Table of surface energy and mean nearest-neighbour distance for films that contain indium

Calculations with SevenNet-l3i5 in SevenNet provided the surface energy and mean nearest-neighbour distance of the 11 films that contain indium listed here.

```
crystal          crystal structure    film  surface energy (J/m²)  mean nearest-neighbour distance (Å)
Sc4InN5(010)                  Immm   9.0 Å                  0.962                                2.223
InTlP2(11-20)                  R3m   6.4 Å                  0.449                                2.580
AlIn4Sb5(010)                   Cm   4.6 Å                  0.296                                2.767
LiInSi2O6(001)                C2/c  10.1 Å                  1.163                                1.699
AlIn2As3(11-20)               P3m1   4.3 Å                  0.406                                2.559
Zr2InNi2(100)               P4/mbm   7.2 Å                  1.438                                2.587
InAlN2(11-20)                 P3m1   8.3 Å                  1.200                                1.934
In4SeS5(100)                    C2  14.6 Å                  0.286                                2.556
Zr2InC(11-20)             P6_3/mmc   8.3 Å                  1.508                                2.444
GaInSbN(11-20)                 R3m   7.8 Å                  0.262                                2.143
InAlSb2(11-20)                P3m1   4.5 Å                  0.330                                2.700
```

For these crystals, the surface energy and the mean nearest-neighbour distance appear unrelated. Among these crystals, the mean nearest-neighbour distance is largest for AlIn4Sb5(010), at 2.767 Å, and smallest for LiInSi2O6(001), at 1.699 Å.